# Point defects in crystals that contain iron: change in volume per atom and distance to the site's neighbours

Calculations with MACE-MPA-0, run in MACE 0.3.16, supplied the change in volume per atom and distance to the site's neighbours of the 18 point defects in crystals that contain iron collected in the table below.

```
crystal	crystal structure	defect	change in volume (%)	mean distance to neighbours (Å)
FePd	R-3m	25% Ag	1.55	2.7249
GaFe3	Cu3Au type	25% Zn	-0.32	2.5799
Fe3Ni8Pt	Pmmm	6.25% Co	0.09	2.5173
FePt3	P4/mmm	Mn-doped, cell of 32 atoms	0.27	2.7820
MnFeNi3Pd3	Pmmm	8.33% Li	-0.55	2.6963
FeSe	NiAs type	Sb-doped, cell of 32 atoms	0.17	2.6320
FeNi3	P4/mmm	12.5% Ga, +2.4% biaxial strain in the (001) plane	0.18	2.5372
HfFe2	cubic Laves	Pt-doped, cell of 24 atoms	1.41	2.5827
NbFeSb	half-Heusler	Zr-doped, cell of 24 atoms	1.16	2.6120
Ba2NbFeO6	P4/mmm	4.17% Cl	6.29	2.5391
MnFeNi5Pt	P4/mmm	10% Li	0.93	2.5751
Fe6PdPt	P4/mmm	8.33% Ru	1.12	2.6635
Fe3Sn	P6_3/mmc	16.7% Zn	-2.34	2.6523
FeCo	CsCl type	12.5% Ru	1.67	2.5226
Fe2CoNi	Pmmm	12.5% Pt	1.64	2.5946
Fe6CoPt	P4/mmm	Au-doped, cell of 32 atoms	2.03	2.5802
FeBO3	R-3c	Mg-doped, cell of 40 atoms	0.12	2.1179
LiFeAs	P4/nmm	Sn-doped, cell of 24 atoms	2.83	2.5733
```

Fe3Sn with 16.7% Zn has the smallest change in volume per atom in the table (-2.34 %), and Ba2NbFeO6 with 4.17% Cl the largest (6.29 %). Knowing the change in volume per atom of a crystal here says little about its distance to the site's neighbours, as the two do not follow each other in any clear way.